**Crystals of the WC type: calculated lattice parameter c, volume per atom and density**

We calculated the lattice parameter c, volume per atom and density of 13 crystals of the WC type with PET-OMAD-S, using UPET 0.3.1, and collect the results in the table below. The mean atomic mass listed in the table is not a calculated quantity but follows directly from the chemical formula.

```
crystal	c (Å)	volume per atom (Å³)	density (g/cm³)	mean atomic mass (u)
GaP	3.16	17.101	4.89	50.35
ScN	2.80	11.434	4.28	29.48
AlP	3.08	16.521	2.91	28.98
BP	2.68	10.336	3.36	20.89
TaP	3.34	15.452	11.39	105.96
RuRe	4.35	13.925	17.13	143.64
TiSn	2.89	27.976	4.94	83.29
InP	3.42	21.084	5.74	72.90
TaSn	2.81	27.752	8.96	149.83
PbTe	4.14	33.810	8.22	167.40
RhMo	4.42	14.244	11.59	99.43
NbP	3.35	15.534	6.62	61.94
PdRu	4.37	13.937	12.36	103.75
```

The lattice parameter c ranges from 2.68 Å for BP to 4.42 Å for RhMo. The lattice parameter c and the density are positively correlated: where the lattice parameter c is larger, the density is usually higher too. For GaP and TaSn the trend is reversed: GaP has the larger lattice parameter c of the two (3.16 Å against 2.81 Å), while its density is lower (4.89 g/cm³ against 8.96 g/cm³). Along the series BP 2.68 Å, AlP 3.08 Å, GaP 3.16 Å, InP 3.42 Å, in which a single element is replaced by the next member down its group, the lattice parameter c increases at every step.